Data set: interlayer binding energy and band gap of sheets that contain gallium

For 8 sheets that contain gallium, we report the interlayer binding energy and band gap as obtained from calculations with r2SCAN+D3(BJ), run in VASP.

| crystal | form | binding energy of the two layers (J/m²) | band gap (eV) |
|---|---|---|---|
| GaInSe2 | turned 180°, Se over Se | 0.161 | 1.63 |
| GaInTe2 | parallel, Te over a hollow | 0.235 | 1.18 |
| Ga2TeSe | parallel, Te over Ga | 0.247 | 1.36 |
| GaSe | turned 180°, Se over a hollow | 0.251 | 2.02 |
| GaInSeS | parallel, Se over In | 0.254 | 1.68 |
| GaInS2 | turned 180°, S over In | 0.257 | 1.89 |
| GaS | turned 180°, S over a hollow | 0.257 | 2.45 |
| GaSb | turned 180°, Sb over Ga | 0.424 | 0.00 |

There is no evident connection between the band gap and the interlayer binding energy of the crystals listed here. Of all entries, GaSb has the highest interlayer binding energy, at 0.424 J/m², while GaInSe2 has the lowest interlayer binding energy, at 0.161 J/m². Taken together, the 4 crystals in the table that contain indium reach a mean interlayer binding energy of 0.227 J/m², while the others average 0.295 J/m².